# Calculated defect formation energy and maximum shift of a host atom of point defects in crystals that contain selenium

Calculations with r2SCAN in VASP 6.6.1 gave the defect formation energy and maximum shift of a host atom of 13 point defects in crystals that contain selenium, which the table reports.

\begin{tabular}{lrrrr}
\hline
crystal & crystal structure & defect & defect formation energy (eV) & max. shift of a host atom (Å) \\
\hline
Rh3Pb2Se2 & R-3m & Rh-on-Pb antisite (6-fold site), cell of 28 atoms & 2.24 & 0.35 \\
NiSe & NiAs type & Se vacancy, cell of 31 atoms & 0.73 & 0.17 \\
TaCu3Se4 & P-43m & Se vacancy, cell of 31 atoms & 4.05 & 0.40 \\
PdSe & NiAs type & Se-on-Pd antisite, cell of 36 atoms & 1.36 & 0.09 \\
Mg2Pb2Se3S & Cm & Se-on-S antisite (next to 2 Mg and 4 Pb), cell of 32 atoms & 0.14 & 0.11 \\
MgCdHgSe3 & P3m1 & Hg-on-Mg antisite, cell of 24 atoms & 2.48 & 0.13 \\
Cd4Se3S & Pm-3m & Se-on-S antisite, cell of 32 atoms & 0.03 & 0.06 \\
Cd8SeS7 & Cmmm & Cd vacancy (site 4 of 4), cell of 31 atoms & 3.19 & 0.13 \\
Ga2Se3 & Cc & Ga interstitial, cell of 31 atoms & 3.98 & 1.03 \\
Cd6SeS5 & Cm & S vacancy (site 4 of 5), cell of 23 atoms & 2.95 & 0.90 \\
Cd5Se2S3 & R3m & Se vacancy (site 2 of 2), cell of 29 atoms & 3.00 & 0.55 \\
MgZn3Se2S2 & P3m1 & Zn-on-Mg antisite, cell of 32 atoms & 1.37 & 0.07 \\
ZnCd5Se3S3 & P3m1 & Cd vacancy (site 1 of 5), cell of 35 atoms & 4.15 & 0.28 \\
\hline
\end{tabular}

As a tendency, the crystals with the larger maximum shifts of a host atom also have the higher defect formation energies. The tendency does not hold for the S vacancy in Cd6SeS5 compared with the Cd vacancy in ZnCd5Se3S3. Although the maximum shift of a host atom of the S vacancy in Cd6SeS5 is larger, at 0.90 Å against 0.28 Å, its defect formation energy of 2.95 eV is lower than the 4.15 eV of the Cd vacancy in ZnCd5Se3S3. The Rh-on-Pb antisite in Rh3Pb2Se2 and the Cd vacancy in Cd8SeS7 form another exception. Of the two, the Rh-on-Pb antisite in Rh3Pb2Se2 has the larger maximum shift of a host atom, 0.35 Å against 0.13 Å, but its defect formation energy of 2.24 eV is lower than the 3.19 eV of the Cd vacancy in Cd8SeS7. In the table, the defect formation energy of the Cd vacancy in ZnCd5Se3S3 (4.15 eV) is the highest, and that of the Se-on-S antisite in Cd4Se3S (0.03 eV) the lowest. The energies listed are for neutral defects, taking the pure elements as the source and sink of atoms.